### Crystals that contain carbon: formation energy, volume per atom and maximum zone-centre phonon frequency without LO shift

The following values of the formation energy, volume per atom and maximum zone-centre phonon frequency without LO shift refer to 12 crystals that contain carbon and were obtained from LDA calculations performed with GPAW 26.7.0.

| crystal | formation energy (eV/atom) | volume per atom (Å³) | max. phonon at Γ, no LO shift (cm⁻¹) |
|---|---|---|---|
| NbC (WC type) | −0.2248 | 11.07 | 520.7 |
| TaC (WC type) | −0.2632 | 11.08 | 528.8 |
| TaC (rock salt) | −0.6924 | 10.71 | 569.0 |
| Ta4Ge3C (P-43m) | 0.7241 | 20.26 | 578.9 |
| TaGeC2 (P6_3mc) | 0.3886 | 12.85 | 657.0 |
| Ta3InC (Pm-3m) | −0.0716 | 15.57 | 671.2 |
| Ta2NbC3 (P-3m1) | −0.6875 | 10.73 | 681.4 |
| TiSiC2 (P6_3mc) | −0.0835 | 11.31 | 803.8 |
| HfSiC2 (P6_3mc) | −0.0053 | 12.70 | 826.9 |
| GeC (P6_3/mmc) | 0.9242 | 15.63 | 892.3 |
| GeSiC2 (P-6m2) | 0.6513 | 14.26 | 960.4 |
| SiC (P6_3/mmc) | 0.3363 | 14.11 | 1024.2 |

- Crystals with a larger volume per atom tend, on the whole, to have a higher formation energy as well.
- One departure from this pattern concerns Ta3InC and TaGeC2. The volume per atom of Ta3InC is larger (15.57 Å³ against 12.85 Å³), while its formation energy is lower (−0.0716 eV/atom against 0.3886 eV/atom).
- With 0.9242 eV/atom, GeC shows the highest formation energy of the set, while TaC (rock salt), with −0.6924 eV/atom, shows the lowest.
- Ta3InC and GeC have nearly the same volume per atom, 15.57 Å³ and 15.63 Å³, yet differ clearly in formation energy, with −0.0716 eV/atom against 0.9242 eV/atom.
- For the subset of 4 crystals that contain germanium, the average formation energy amounts to 0.6721 eV/atom, whereas the other crystals give an average of −0.2115 eV/atom.